### Longitudinal speed of sound and elastic constant C44 for a set of crystals of three elements

The table lists the longitudinal speed of sound and elastic constant C44 of 21 crystals of three elements, calculated with PET-OMat-S in UPET.

\begin{tabular}{lrrr}
\hline
crystal & structure & longitudinal speed of sound (km/s) & C44 (GPa) \\
\hline
Mn3SO6 & R3 & 6.7 & 50.88 \\
FeCo4Ni3 & P3m1 & 5.5 & 69.96 \\
LuTlTe2 & R-3m & 2.7 & 22.70 \\
Zn2TeS & R3m & 4.1 & 18.68 \\
Al4Pt3Rh & R3 & 5.0 & 74.79 \\
Al3Sb2As & I-4m2 & 4.9 & 40.24 \\
NbMoN2 & P-6 & 7.4 & 120.25 \\
Al2NiCu4 & R3m & 5.2 & 46.53 \\
NbNiGe & P6\_3mc & 5.7 & 87.95 \\
La2MoO6 & P-31m & 5.8 & 55.61 \\
Al2CoCu & P4/mmm & 6.2 & 111.35 \\
NbAl2Co & I-4m2 & 5.8 & 38.41 \\
ZrTiAg & P4/nmm & 4.5 & 45.63 \\
GdFe2Ge2 & I4/mmm & 4.6 & 70.14 \\
Cd3SeS2 & P3m1 & 3.9 & 14.42 \\
MgOsO3 & R-3 & 5.7 & 92.58 \\
SiGe4Sn3 & P-43m & 4.2 & 38.64 \\
Ga2SiS & I-42d & 5.4 & 47.78 \\
LiInS2 & I-42d & 4.3 & 26.01 \\
Hf2Ta3N5 & R-3m & 5.3 & 165.46 \\
NiCuRu2 & R3m & 5.7 & 85.57 \\
\hline
\end{tabular}

The elastic constant C44 is highest for Hf2Ta3N5 (165.46 GPa) and lowest for Cd3SeS2 (14.42 GPa). There is a tendency for the longitudinal speed of sound to be higher in crystals whose elastic constant C44 is higher. One exception is GdFe2Ge2. Its elastic constant C44 is higher than that of NbAl2Co (70.14 GPa against 38.41 GPa), but its longitudinal speed of sound, 4.6 km/s, is lower than that of NbAl2Co, 5.8 km/s. Hf2Ta3N5 and Mn3SO6 also deviate from the trend: Hf2Ta3N5 has the higher elastic constant C44 (165.46 GPa against 50.88 GPa), but its longitudinal speed of sound is lower (5.3 km/s against 6.7 km/s). Of the crystals in the table, 5 contain sulfur. Their mean elastic constant C44 is 31.55 GPa, while that of the others is 72.86 GPa.